### Overview of density of states near the Fermi level and net spin moment per atom in films with (100) faces

Calculated with PBE in GPAW, the density of states near the Fermi level and net spin moment per atom of 14 films with (100) faces are collected in the table below. The crystal structures had been relaxed with PBEsol before these calculations.

| crystal | crystal structure | film | DOS within 0.2 eV of the Fermi level (states/eV per atom) | net moment per atom (μB) |
|---|---|---|---|---|
| FeCo(100) | Cmmm | 6.9 Å | 1.0 | 2.26 |
| MnCuAs(100) | P4/nmm | 5.3 Å | 0.7 | 1.16 |
| Ni3AuPd2(100) | – | 13 Å, Au at the surface | 1.4 | 0.45 |
| Co3Ag(100) | Pmmn | 4.1 Å | 1.1 | 1.35 |
| CoAu3Pd(100) | – | 8 Å, Co at the surface | 0.8 | 0.42 |
| V2W5Si5Ge3(100) | – | 8 Å, V at the surface | 0.7 | 0.15 |
| CuSnO2(100) | I4mm | 7.7 Å | 0.5 | 0.08 |
| PdPt3Ru(100) | – | 8 Å, Ru at the surface | 1.5 | 0.28 |
| Mn2RuGe(100) | Ama2 | 6.1 Å | 1.0 | 1.38 |
| NiPdPt3(100) | – | 8 Å, Ni at the surface | 1.7 | 0.29 |
| Mn2SiGe(100) | P2_1 | 4.6 Å | 0.7 | 1.14 |
| V2Mo3Si10(100) | – | 8 Å, V at the surface | 0.6 | 0.18 |
| MnGaFeBi(100) | Pmn2_1 | 8.2 Å | 0.7 | 1.31 |
| Fe2TeSe(100) | Pmmn | 7.8 Å | 1.1 | 0.65 |

Density of states near the Fermi level shows no clear dependence on net spin moment per atom here. Net spin moment per atom averages 1.41 μB among the 3 crystals that contain iron and 0.63 μB among the others.